For 9 crystals of space group R-3m that contain oxygen I calculated the minimum optical phonon frequency and Young's modulus with r2SCAN, using VASP, and collected the results below.

```
crystal  min. optical phonon at Γ (cm⁻¹)  Young's modulus (GPa)
CaHgO2                            115.53                  44.90
AgBiO2                             32.42                  53.39
LaAgO2                             84.82                  64.23
MgHgO2                            129.46                  78.30
InCuO2                            121.85                 103.78
CuScO2                            139.73                 127.18
AlCuO2                            160.07                 232.24
CoPdO2                            162.75                 249.76
CoPtO2                            162.76                 302.91
```

As a rule, though with exceptions, the Young's modulus is higher where the minimum optical phonon frequency is higher. CaHgO2 and AgBiO2 go against this. CaHgO2 has the higher minimum optical phonon frequency of the two (115.53 cm⁻¹ against 32.42 cm⁻¹), yet its Young's modulus is lower: 44.90 GPa against 53.39 GPa. The highest minimum optical phonon frequency belongs to CoPtO2 (162.76 cm⁻¹), the lowest to AgBiO2 (32.42 cm⁻¹).